Computed Poisson's ratio and formation energy across crystals of space group C2/m

This table covers 7 crystals of space group C2/m. Their Poisson's ratio and formation energy come from SevenNet-0 calculations run in SevenNet.

\begin{tabular}{lrr}
\hline
crystal & Poisson's ratio & formation energy (eV/atom) \\
\hline
HfTaRu2O8 & 0.365 & -2.09 \\
Ti2CuMo9 & 0.428 & -0.10 \\
Zr3Hf2O10 & 0.315 & -3.39 \\
Zr2Nb3N5 & 0.367 & -1.26 \\
Zr4CN3 & 0.297 & -1.54 \\
Li7InO4 & 0.390 & -1.43 \\
In2Pd3Bi2 & 0.412 & -0.39 \\
\hline
\end{tabular}

In most pairs, the crystal with the higher formation energy also has the higher Poisson's ratio. Compare Zr2Nb3N5 with Li7InO4: the formation energy is -1.26 eV/atom against -1.43 eV/atom, while the Poisson's ratio is 0.367 against 0.390, so Zr2Nb3N5 has the lower Poisson's ratio despite the higher formation energy. Split by whether they contain oxygen, the crystals differ in mean formation energy: -2.30 eV/atom for those 3, -0.82 eV/atom for the others.